Below are formation energy and static permittivity of 14 crystals of space group Cmc2_1, all computed with r2SCAN in the unnamed code.

| crystal | formation energy (eV/atom) | static relative permittivity |
|---|---|---|
| Ti2N2O | −2.0408 | 11 |
| Cu2SiS3 | −0.5683 | 10 |
| ZnCd2Te3 | −0.5605 | 10 |
| Sc2GaN3 | −1.4833 | 21 |
| LaTaO4 | −3.5168 | 47 |
| MgZrTiO5 | −3.3743 | 21 |
| B3Sb2P | 0.0959 | 11 |
| Ga2BP3 | −0.4105 | 11 |
| LuTaO4 | −3.4205 | 26 |
| Si2N2O | −1.8305 | 6 |
| Ge2N2O | −0.6555 | 7 |
| YTaO4 | −3.4796 | 30 |
| ScTaO4 | −3.3405 | 24 |
| BaZnF4 | −3.4076 | 12 |

The highest formation energy belongs to B3Sb2P (0.0959 eV/atom), the lowest to LaTaO4 (−3.5168 eV/atom). The formation energy is mostly lower where the static permittivity is higher. B3Sb2P and Si2N2O break the pattern. The static permittivity of B3Sb2P is higher (11 against 6), but its formation energy is higher (0.0959 eV/atom against −1.8305 eV/atom). In the series ScTaO4 −3.3405 eV/atom, YTaO4 −3.4796 eV/atom, LaTaO4 −3.5168 eV/atom, one element moves down its group and the formation energy falls at each step. For the 4 crystals that contain tantalum, the mean formation energy comes to −3.4394 eV/atom. The remaining crystals give −1.4235 eV/atom.